The table below lists the longitudinal speed of sound and volume per atom of 6 crystals that contain cadmium, all of which were calculated with rVV10 in the unnamed code. This type of calculation does not reveal whether each of these crystals can be made, and some of them have only been proposed on paper.

```
crystal,longitudinal speed of sound (km/s),volume per atom (Å³)
CdTe (rock salt),3.3,29.236
SrCdPF (P4/nmm),4.3,20.564
CaCdPF (P4/nmm),4.5,18.803
La2MnCdO6 (R-3),5.2,13.349
ZnCdC2N4 (P-3m1),5.5,12.303
ZnCdC2N4 (R-3m),5.4,12.302
```

There is a tendency in the table for a higher longitudinal speed of sound to go together with a smaller volume per atom, even if not every crystal fits it. When ZnCdC2N4 (P-3m1) and ZnCdC2N4 (R-3m) are compared, the tendency is reversed: ZnCdC2N4 (P-3m1) has the higher longitudinal speed of sound, 5.5 km/s against 5.4 km/s, yet its volume per atom is larger, 12.303 Å³ against 12.302 Å³. The two ends of the range of volume per atom are CdTe, with the largest volume per atom of 29.236 Å³, and ZnCdC2N4 (R-3m), with the smallest volume per atom of 12.302 Å³.